Volume per atom, density of states near the Fermi level and formation energy in a set of crystals that contain silicon

For 6 crystals that contain silicon the calculated volume per atom, density of states near the Fermi level and formation energy are given below. The calculations used LDA and were run in VASP 6.6.1.

| crystal | volume per atom (Å³) | DOS within 0.2 eV of the Fermi level (states/eV per atom) | formation energy (eV/atom) |
|---|---|---|---|
| TaSiP (P4/nmm) | 14.7 | 0.229 | -0.716 |
| MoSi2 (I4/mmm) | 13.1 | 0.084 | -0.582 |
| HfTaSi4 (F222) | 14.8 | 0.217 | -0.581 |
| NiPtSi2 (P4mm) | 12.8 | 0.248 | -0.561 |
| CrWSiN (Pmm2) | 11.4 | 0.550 | -0.393 |
| CoNiSi (half-Heusler) | 12.0 | 1.338 | -0.115 |

There is a tendency for the formation energy to go down as the volume per atom goes up, with some exceptions. HfTaSi4 and TaSiP go against this tendency. HfTaSi4 has the larger volume per atom (14.8 Å³ against 14.7 Å³), yet its formation energy is higher (-0.581 eV/atom against -0.716 eV/atom).